Table of band gap and density for crystals of space group Pm that contain sulfur

For 18 crystals of space group Pm that contain sulfur, the band gap and density were calculated with r2SCAN using the unnamed plane-wave code, and the results are collected in the table below. The mean atomic mass in the table is not a calculated result but follows directly from the chemical formula.

\begin{tabular}{lrrr}
\hline
crystal & band gap (eV) & density (g/cm³) & mean atomic mass (u) \\
\hline
Cu4Bi3SbS8 & 0.747 & 6.0 & 79 \\
TaNbW2S8 & 0.000 & 6.7 & 75 \\
Zn2Cd2TeS3 & 1.161 & 4.9 & 72 \\
Ag5PS4ICl & 1.686 & 5.2 & 72 \\
AlGaCd2As2S2 & 1.377 & 4.7 & 67 \\
Mg2Cd2TeS3 & 1.679 & 3.9 & 62 \\
Zr2SbAs3S12 & 1.202 & 2.9 & 51 \\
Zr4S5O3 & 1.070 & 4.2 & 48 \\
Zr2As3S12N & 1.072 & 2.9 & 45 \\
Li4Cd2GeSnS8 & 2.612 & 3.3 & 44 \\
Mg4TeS3 & 2.672 & 2.7 & 40 \\
Sr2SeSO6 & 4.338 & 4.3 & 38 \\
Al2Cu2S3O & 1.068 & 4.0 & 37 \\
Al4SeS3 & 2.034 & 2.4 & 35 \\
Al2Cu2SO3 & 0.425 & 4.8 & 33 \\
KNaH2SeS & 3.204 & 2.2 & 29 \\
Li2SeC2SN2 & 4.496 & 1.7 & 22 \\
KNaH2S2 & 3.636 & 1.7 & 21 \\
\hline
\end{tabular}

The mean density is 2.6 g/cm³ among the 4 crystals that contain selenium and 4.1 g/cm³ among the rest. The density and the mean atomic mass broadly move together: crystals with a higher density mostly show a higher mean atomic mass.

Al2Cu2SO3 and Zr2SbAs3S12 go against this tendency. Al2Cu2SO3 has the higher density (4.8 g/cm³ against 2.9 g/cm³), yet its mean atomic mass is lower (33 u against 51 u). Zr2SbAs3S12 has the heavier atoms, yet Al2Cu2SO3 is the denser crystal. This comes from the larger volume per atom of Zr2SbAs3S12, 29.2 Å³ against 11.2 Å³.